For 14 crystals of space group Cm that contain sulfur, the minimum optical phonon frequency, Poisson's ratio and volume per atom were calculated with PET-OMat-S+D3(BJ), using UPET 0.3.1, and the results are collected in the following table.

| crystal | min. optical phonon at Γ (cm⁻¹) | Poisson's ratio | volume per atom (Å³) |
|---|---|---|---|
| W4TeSe6S | 21.4 | 0.24 | 20.295 |
| WMo3Se2S6 | 25.6 | 0.24 | 18.069 |
| Cd5SnSeS5 | 32.2 | 0.36 | 25.890 |
| BiSb3Te3S3 | 35.2 | 0.28 | 28.032 |
| In3Se2S | 35.2 | 0.26 | 28.284 |
| Hf2Sn2Se5S3 | 36.9 | 0.25 | 24.111 |
| Sb4Te3S3 | 39.7 | 0.28 | 27.744 |
| In4Se3S | 40.1 | 0.26 | 28.513 |
| Al3Se2S | 50.5 | 0.25 | 23.553 |
| Ga6Se5S | 53.1 | 0.25 | 23.969 |
| As4Se3S3 | 54.6 | 0.23 | 22.018 |
| Sn4Se3S5 | 68.0 | 0.26 | 23.903 |
| GaInSeS | 75.9 | 0.26 | 23.834 |
| Mo2TeSeS2 | 109.6 | 0.23 | 19.425 |

For the crystals listed here, the minimum optical phonon frequency cannot be predicted from the Poisson's ratio in any clear way. At one end of the range lies Mo2TeSeS2, whose minimum optical phonon frequency of 109.6 cm⁻¹ is the highest in the table. At the other end lies W4TeSe6S, with 21.4 cm⁻¹. It should be kept in mind that such calculations cannot establish whether every crystal listed can be made. Some are known only on paper.